I ran 11 crystals that contain oxygen through SevenNet at the SevenNet-l3i5 level. The table gives their density and volume per atom. I didn't calculate the mean atomic mass. It's taken from the formula of each crystal.

```
crystal,structure,density (g/cm³),mean atomic mass (u),volume per atom (Å³)
SiO2,P6_3/mmc,1.923,20.0,17.29
Lu2SeO2,P-3m1,9.392,92.2,16.30
ZrHf2Pb3O9,Amm2,9.083,80.9,14.79
GaInAg2O4,P2/m,6.894,58.0,13.98
LaTiTaO6,P312,6.198,51.5,13.80
BaSrZrTiO6,I-4,5.537,46.0,13.80
SrTi2PbO6,P4mm,6.306,48.7,12.81
SrRuO3,Imma,6.242,47.3,12.59
LuGa2InO6,Cm,7.004,52.5,12.45
HfSi3O8,Immm,5.869,32.6,9.21
MgBe3O4,Cm,2.914,14.4,8.22
```

The highest density in the table belongs to Lu2SeO2 (9.392 g/cm³). The lowest belongs to SiO2 (1.923 g/cm³). There is a rough trend. A higher density mostly comes with a higher mean atomic mass. SrTi2PbO6 and LaTiTaO6 go against this. SrTi2PbO6 has the higher density of the two (6.306 g/cm³ against 6.198 g/cm³), but its mean atomic mass is lower: 48.7 u against 51.5 u. The density follows from two numbers. Divide the mean atomic mass in u by the volume per atom in Å³. Multiply by 1.6605 and you have g/cm³.